Computed substitution energy, distance to the site's neighbours and change in volume per atom for point defects in crystals that contain sulfur

We calculated the substitution energy, distance to the site's neighbours and change in volume per atom of 6 point defects in crystals that contain sulfur using PBE+D3(BJ) as implemented in the unnamed plane-wave code, and the results are collected in the following table.

| crystal | crystal structure | defect | substitution energy (eV) | mean distance to neighbours (Å) | change in volume (%) |
|---|---|---|---|---|---|
| BiSb3Te4S2 | R3m | Se-doped, cell of 30 atoms | 0.106 | 2.9024 | 0.7 |
| TaMoS4 | P-6m2 | W-doped, +1% biaxial strain in the (0001) plane, cell of 24 atoms | 0.135 | 2.4222 | 0.1 |
| PtSnS4 | P-3m1 | Sb-doped, +2% biaxial strain in the (0001) plane, cell of 24 atoms | 1.037 | 2.6419 | −0.2 |
| W3MoS8 | Imm2 | Re-doped, cell of 24 atoms | 1.682 | 2.3948 | −0.4 |
| Hf3TeSe4S | P3m1 | Br-doped, cell of 36 atoms | −0.952 | 2.7650 | −0.4 |
| TaS3 | P2_1/m | P-doped, cell of 48 atoms | 0.939 | 2.4763 | −0.7 |

Across the table, the substitution energy generally runs opposite to the distance to the site's neighbours: where the distance to the site's neighbours is larger, the substitution energy is usually lower. For Sb-doped PtSnS4 and W-doped TaMoS4 the tendency does not hold. With 2.6419 Å, the distance to the site's neighbours of Sb-doped PtSnS4 is larger than the 2.4222 Å of W-doped TaMoS4, yet its substitution energy, 1.037 eV, is higher than 0.135 eV. The highest substitution energy in the table is found for Re-doped W3MoS8, at 1.682 eV, and the lowest for Br-doped Hf3TeSe4S, at −0.952 eV. The defects considered here are neutral, with energies given for atoms exchanged with the pure elements.